Calculated outward shift of the neighbours and maximum shift of a host atom of germanium vacancies in crystals that contain germanium

Each row of the table is one of 18 germanium vacancies in crystals that contain germanium. The columns give outward shift of the neighbours and maximum shift of a host atom, calculated with Tersoff and the program LAMMPS 22 Jul 2025.

| crystal | crystal structure | defect | mean outward shift of neighbours (Å) | max. shift of a host atom (Å) |
|---|---|---|---|---|
| Si3Ge2 | R3m | Ge vacancy (site 3 of 4), cell of 29 atoms | 0.190 | 0.20 |
| Si5Ge | C2/m | Ge vacancy, cell of 35 atoms | 0.188 | 0.23 |
| SiGe3 | P-6m2 | Ge vacancy (next to 1 Ge and 3 Si), cell of 31 atoms | 0.148 | 0.15 |
| Si3Ge | R-3m | Ge vacancy, cell of 31 atoms | 0.147 | 0.23 |
| Si5Ge3 | Pm | Ge vacancy (site 1 of 3), cell of 31 atoms | 0.143 | 0.17 |
| Si13Ge3 | R3m | Ge vacancy (site 3 of 3), cell of 31 atoms | 0.137 | 0.15 |
| SiGe15 | P3m1 | Ge vacancy (site 10 of 15), cell of 47 atoms | 0.129 | 0.13 |
| SiGe5 | P6_3mc | Ge vacancy (site 5 of 5), cell of 47 atoms | 0.106 | 0.19 |
| SiGe7 | R3m | Ge vacancy (site 2 of 7), cell of 31 atoms | 0.090 | 0.11 |
| Ge | P6_3/mmc | Ge vacancy (site 2 of 2), −3% biaxial strain in the (0001) plane, cell of 31 atoms | 0.073 | 0.10 |
| Si3Ge5 | P-42m | Ge vacancy (next to 1 Ge and 3 Si), −1% biaxial strain in the (001) plane, cell of 31 atoms | -0.142 | 0.65 |
| Si2Ge | Imm2 | Ge vacancy, cell of 29 atoms | -0.143 | 0.59 |
| Si7Ge3 | Cm | Ge vacancy (site 3 of 3), cell of 29 atoms | -0.168 | 0.60 |
| Si9Ge5 | Cm | Ge vacancy (site 1 of 5), cell of 27 atoms | -0.293 | 0.97 |
| SiGe2 | C2/m | Ge vacancy (site 3 of 4), cell of 35 atoms | -0.630 | 2.52 |
| Si3Ge7 | Imm2 | Ge vacancy (site 1 of 4), cell of 29 atoms | -0.636 | 2.42 |
| Si5Ge2 | R3m | Ge vacancy (site 1 of 4), cell of 41 atoms | -0.659 | 2.61 |
| Si3Ge4 | R3m | Ge vacancy (site 1 of 8), cell of 41 atoms | -0.665 | 2.64 |

A tendency appears when we sort by the maximum shift of a host atom. As the maximum shift of a host atom becomes larger, the outward shift of the neighbours mostly becomes smaller. An example against the trend is the Ge vacancy in Si5Ge compared with the Ge vacancy in Ge. With 0.23 Å against 0.10 Å, the Ge vacancy in Si5Ge has the larger maximum shift of a host atom. Its outward shift of the neighbours, however, is larger: 0.188 Å against 0.073 Å. We find the same kind of exception for the Ge vacancy in Si3Ge2 and the Ge vacancy in SiGe7. Here the Ge vacancy in Si3Ge2 has the larger maximum shift of a host atom, 0.20 Å compared with 0.11 Å. Its outward shift of the neighbours should then follow the tendency. Instead, the outward shift of the neighbours of the Ge vacancy in Si3Ge2 is larger, at 0.190 Å compared with 0.090 Å for the Ge vacancy in SiGe7. The maximum shift of a host atom ranges from 0.10 Å for the Ge vacancy in Ge to 2.64 Å for the Ge vacancy in Si3Ge4. So the Ge vacancy in Si3Ge4 has the largest value, and the Ge vacancy in Ge has the smallest.